In this section we compare 16 crystals that contain titanium. With WC in Quantum ESPRESSO, we calculate their densities of states near the Fermi level, which the table lists. Before these calculations, we relax the crystal structures with r2SCAN. We obtain the mean atomic mass from the formula, not from the calculations.

| crystal | structure | mean atomic mass (u) | DOS within 0.2 eV of the Fermi level (states/eV per atom) |
|---|---|---|---|
| ZrTi4N5 | Immm | 35.27 | 0.42 |
| ZrTi2N3 | Immm | 38.16 | 0.42 |
| Ti4AlCoN2 | P-6m2 | 38.17 | 0.74 |
| ZrTiN2 | C2/m | 41.78 | 0.41 |
| ZrTiN2 | P4/mmm | 41.78 | 0.42 |
| HfTiF6 | Fm-3m | 42.54 | 0.73 |
| ZrTiMoN3 | I4mm | 46.18 | 0.49 |
| HfTi2NiSi4 | Pm | 55.66 | 0.55 |
| Ti4Co4NiRu | P4/mmm | 58.70 | 0.96 |
| TiVGe2 | R-3m | 61.02 | 0.78 |
| TiGe2 | Fddd | 64.38 | 0.37 |
| Ti3Sb | Pm-3n | 66.34 | 1.69 |
| TiPd | Pmma | 77.14 | 1.18 |
| TiNbRu2 | Heusler | 85.73 | 1.07 |
| TiSb2 | I4/mcm | 97.13 | 0.32 |
| TiTa5N3 | Cm | 110.52 | 0.31 |

- Sorting the crystals by mean atomic mass does not bring the density of states near the Fermi level into any clear order.
- The 7 crystals that contain nitrogen have a mean density of states near the Fermi level of 0.46 states/eV per atom, while the others average 0.85 states/eV per atom.
- Of all the crystals here, Ti3Sb shows the highest density of states near the Fermi level, at 1.69 states/eV per atom, while TiTa5N3 shows the lowest density of states near the Fermi level, at 0.31 states/eV per atom.